Collected below are 11 films with (100) faces and their electron affinity, ionisation energy and band gap, each value the result of a PBE+D3(BJ) calculation in CP2K. These values rest on structures that had already been relaxed with a different method, PBEsol.

| crystal | crystal structure | film | electron affinity (eV) | ionisation energy (eV) | band gap (eV) |
|---|---|---|---|---|---|
| Ge2Sn(100) | C2/m | 6.3 Å, H-capped | 3.88 | 4.7 | 0.8 |
| Zn2HgSe3(100) | Imm2 | 8.2 Å | 4.19 | 5.5 | 1.3 |
| LiGaS2(100) | Pna2_1 | 6.5 Å | 3.56 | 6.0 | 2.5 |
| SrCa2F6(100) | I4/mmm | 3.9 Å | 1.14 | 7.2 | 6.0 |
| GaIn2As3(100) | I-4m2 | 6.3 Å | 4.56 | 4.8 | 0.3 |
| AlInAg2Se4(100) | I-4 | 15.0 Å | 5.33 | 5.7 | 0.4 |
| Mg3Se2S(100) | I-4m2 | 8.3 Å | 3.44 | 6.3 | 2.9 |
| GaAlN2(100) | Pmn2_1 | 6.3 Å | 3.53 | 5.9 | 2.4 |
| KLaC2O6(100) | Pmn2_1 | 5.1 Å | 2.38 | 5.8 | 3.4 |
| LaTeF(100) | P4/nmm | 6.4 Å | 3.28 | 4.2 | 0.9 |
| GaCu2BS4(100) | I-4 | 10.2 Å | 4.45 | 5.4 | 1.0 |

Where the ionisation energy is higher, the band gap is mostly larger too. Not every pair fits. With an ionisation energy of 6.0 eV, LiGaS2(100) is ahead of KLaC2O6(100) at 5.8 eV, but its band gap of 2.5 eV is smaller than the 3.4 eV of KLaC2O6(100).